Point defects in crystals that contain zinc compared by maximum atomic spin moment and maximum gap near the Fermi level

The following table gives maximum atomic spin moment and maximum gap near the Fermi level for each of 7 point defects in crystals that contain zinc, as calculated at the PBE level in GPAW 26.7.0. Before these calculations, all structures were relaxed with r2SCAN.

```
crystal,crystal structure,defect,max. spin moment of an atom (μB),max. gap near the Fermi level (eV)
Mg5ZnO6,P31m,"Mg vacancy (site 2 of 2), cell of 35 atoms",0.21,2.9
ZnH2O2,–,"H vacancy, sheet, cell of 34 atoms",0.24,2.1
ZnBeSe2,R3m,"H interstitial, cell of 29 atoms",0.15,1.6
ZnWO4,P2/c,12.5% N,0.27,1.5
InGaZnO4,R3m,"Ga vacancy, cell of 27 atoms",0.26,1.5
Zn3TeO6,R3,"Te vacancy, cell of 39 atoms",0.43,1.4
Sr2ZnN2,I4/mmm,"Sc-doped, cell of 25 atoms",0.08,0.7
```

Of all entries, Sc-doped Sr2ZnN2 shows the smallest maximum atomic spin moment, 0.08 μB, and the Te vacancy in Zn3TeO6 the largest, 0.43 μB. No clear connection between the maximum atomic spin moment and the maximum gap near the Fermi level can be seen in these data.